Calculated Debye temperature, Poisson's ratio and shear modulus of crystals that contain tellurium

Calculations with PET-OMat-S in UPET 0.3.1 were performed for 8 crystals that contain tellurium, and the resulting Debye temperature, Poisson's ratio and shear modulus are collected in the table below.

```
crystal              elastic Debye temperature (K)  Poisson's ratio  shear modulus (GPa)
Cr2Te3 (R-3)                                   227             0.19                 26.4
ZnCdTe2 (P3m1)                                 181             0.31                 16.5
Cd4Te2SeS (C2/m)                               207             0.31                 22.2
HgSnTeS (P4/mmm)                               178             0.32                 18.7
Ga2NiTe4 (P-42m)                               154             0.33                 11.5
Cd2Hg2Te2SeS (Pmm2)                            153             0.34                 13.5
Hg4TeS3 (P-43m)                                154             0.35                 14.7
MgMn3Te4 (P-43m)                               169             0.36                 11.5
```

The lowest Poisson's ratio is obtained for Cr2Te3, with 0.19, and the highest for MgMn3Te4, with 0.36. As a rule, the crystals with the higher shear modulus are those with the lower Poisson's ratio. Hg4TeS3 and Ga2NiTe4 run against this tendency. Although Hg4TeS3 has the higher shear modulus (14.7 GPa, compared with 11.5 GPa for Ga2NiTe4), its Poisson's ratio of 0.35 is higher than the 0.33 of Ga2NiTe4.